Calculated density of states near the Fermi level and work function for films that contain nickel

The table lists density of states near the Fermi level and work function for 9 films that contain nickel, calculated with revPBE in SIESTA 5.4.2. The calculations use structures relaxed with PBE.

| crystal | crystal structure | film | DOS within 0.2 eV of the Fermi level (states/eV per atom) | work function (eV) |
|---|---|---|---|---|
| NiSi(100) | Pnma | 10.4 Å | 0.39 | 4.62 |
| NiPtSiGe(110) | P4mm | 7.1 Å | 0.35 | 4.57 |
| CoNiSi2(001) | P2_1 | 8.9 Å | 0.50 | 4.44 |
| NiSi2(110) | fluorite | 7.7 Å | 0.26 | 4.42 |
| NiIrGe2(100) | Pmn2_1 | 5.4 Å | 0.50 | 4.32 |
| HfNi4As2(001) | P4_2/mnm | 9.4 Å | 0.82 | 4.21 |
| Ni2SiGe(010) | Pmc2_1 | 5.7 Å | 0.67 | 3.92 |
| Fe4Ni(001) | I4/mmm | 14.2 Å | 0.96 | 3.22 |
| ZrNi(001) | Cmcm | 10.2 Å | 0.85 | 3.12 |

Fe4Ni(001) has the highest density of states near the Fermi level in the table, 0.96 states/eV per atom. The lowest density of states near the Fermi level, 0.26 states/eV per atom, belongs to NiSi2(110). Crystals with a larger work function mostly have a lower density of states near the Fermi level. An exception: the work function of NiSi(100) is larger than that of NiSi2(110) (4.62 eV against 4.42 eV), whereas its density of states near the Fermi level is higher (0.39 states/eV per atom against 0.26 states/eV per atom). The mean density of states near the Fermi level is 0.43 states/eV per atom for the 5 crystals that contain silicon and 0.78 states/eV per atom for the remainder.